### Density, lattice parameter a and elastic constant C11 across crystals of space group R3m that contain nitrogen

For 11 crystals of space group R3m that contain nitrogen, the table gives the density, lattice parameter a and elastic constant C11 as PET-MAD-S 1.6+D3(BJ) calculations in UPET yield them.

<table>
<tr><th>crystal</th><th>density (g/cm³)</th><th>a (Å)</th><th>C11 (GPa)</th></tr>
<tr><td>BaCaNCl</td><td>4.161</td><td>3.83</td><td>88.49</td></tr>
<tr><td>YInN2</td><td>5.705</td><td>3.64</td><td>191.71</td></tr>
<tr><td>GaIn4N5</td><td>6.808</td><td>3.45</td><td>242.60</td></tr>
<tr><td>Al2PN</td><td>2.792</td><td>3.42</td><td>208.26</td></tr>
<tr><td>Y2ScInN4</td><td>6.216</td><td>3.35</td><td>330.23</td></tr>
<tr><td>YSc2InN4</td><td>5.918</td><td>3.27</td><td>363.24</td></tr>
<tr><td>YSc2GaN4</td><td>5.521</td><td>3.21</td><td>375.45</td></tr>
<tr><td>YSc2AlN4</td><td>4.860</td><td>3.17</td><td>384.80</td></tr>
<tr><td>YSc2Al2N5</td><td>4.758</td><td>3.10</td><td>409.31</td></tr>
<tr><td>Al4GaN5</td><td>3.908</td><td>3.10</td><td>408.51</td></tr>
<tr><td>ScAl2InN4</td><td>5.614</td><td>3.04</td><td>460.13</td></tr>
</table>

- The elastic constant C11 ranges from 88.49 GPa for BaCaNCl to 460.13 GPa for ScAl2InN4.
- The table shows a tendency for the lattice parameter a to decrease as the elastic constant C11 increases.
- GaIn4N5 and Al2PN run against this trend: GaIn4N5 has the higher elastic constant C11 (242.60 GPa against 208.26 GPa), yet its lattice parameter a is larger, 3.45 Å against 3.42 Å.
- A mean elastic constant C11 of 387.19 GPa characterizes the 6 crystals that contain scandium, while the remaining crystals average 227.91 GPa.
- Replacing one element by the next in its group lowers the elastic constant C11 each time: YSc2AlN4 384.80 GPa, YSc2GaN4 375.45 GPa, YSc2InN4 363.24 GPa.